### Computed outward shift of the neighbours, density of states near the Fermi level and defect formation energy of point defects in crystals that contain molybdenum

For 13 point defects in crystals that contain molybdenum, the outward shift of the neighbours, density of states near the Fermi level and defect formation energy given here come from PBEsol calculations run in Quantum ESPRESSO.

\begin{tabular}{lrrrrr}
\hline
crystal & crystal structure & defect & mean outward shift of neighbours (Å) & DOS within 0.4 eV of the Fermi level (states/eV per atom) & defect formation energy (eV) \\
\hline
NiMoSi & half-Heusler & Ni vacancy, cell of 23 atoms & -0.24 & 0.934 & -1.5 \\
YNbMo4 & F-43m & Mo vacancy, cell of 23 atoms & -0.06 & 0.872 & 3.1 \\
ZrMo2 & cubic Laves & Mo vacancy, cell of 23 atoms & -0.11 & 0.859 & 3.5 \\
Ti2NiMo & Heusler & Ni vacancy, cell of 31 atoms & -0.03 & 0.691 & 3.0 \\
HfMo2 & cubic Laves & Mo-on-Hf antisite, cell of 24 atoms & -0.01 & 0.665 & 1.1 \\
GaMo2C & P6\_3/mmc & C vacancy, cell of 31 atoms & -0.11 & 0.529 & 0.2 \\
TaMoC2 & P-6m2 & Mo vacancy, cell of 35 atoms & 0.16 & 0.455 & 6.2 \\
Zn7Mo & Fm-3m & Mo vacancy, cell of 31 atoms & -0.01 & 0.415 & 2.2 \\
W2MoSi4Ge2 & Fmm2 & Si vacancy (next to 2 Ge, 3 Mo, 3 Si and 2 W), cell of 26 atoms & 0.00 & 0.359 & 2.7 \\
NbMo2CN2 & P-6m2 & Nb vacancy, cell of 23 atoms & 0.06 & 0.304 & 3.0 \\
Ta2WMoN4 & P3m1 & Ta vacancy (site 2 of 2), cell of 31 atoms & 0.02 & 0.256 & 1.3 \\
TaWMo2Si8 & Pmmm & Ta-on-Si antisite (next to 4 Mo, 5 Si and 1 Ta), cell of 24 atoms & 0.04 & 0.251 & 2.6 \\
MoSiGe & I4mm & Ge-on-Si antisite, cell of 27 atoms & 0.02 & 0.183 & 0.5 \\
\hline
\end{tabular}

The outward shift of the neighbours ranges from -0.24 Å for the Ni vacancy in NiMoSi to 0.16 Å for the Mo vacancy in TaMoC2. The outward shift of the neighbours tends to run against the density of states near the Fermi level: a higher density of states near the Fermi level usually comes with a smaller outward shift of the neighbours. The Mo vacancy in TaMoC2 and the Ta vacancy in Ta2WMoN4 go against this tendency: the Mo vacancy in TaMoC2 has the higher density of states near the Fermi level (0.455 states/eV per atom against 0.256 states/eV per atom), yet its outward shift of the neighbours is larger (0.16 Å against 0.02 Å). The Nb vacancy in NbMo2CN2 is also an exception: its density of states near the Fermi level of 0.304 states/eV per atom is higher than the 0.183 states/eV per atom of the Ge-on-Si antisite in MoSiGe, yet its outward shift of the neighbours of 0.06 Å is larger than that of the Ge-on-Si antisite in MoSiGe (0.02 Å). The mean outward shift of the neighbours is 0.07 Å for the 3 crystals that contain tantalum and -0.05 Å for all others.

Each defect is neutral, and atoms that are added or removed are exchanged with the pure elements.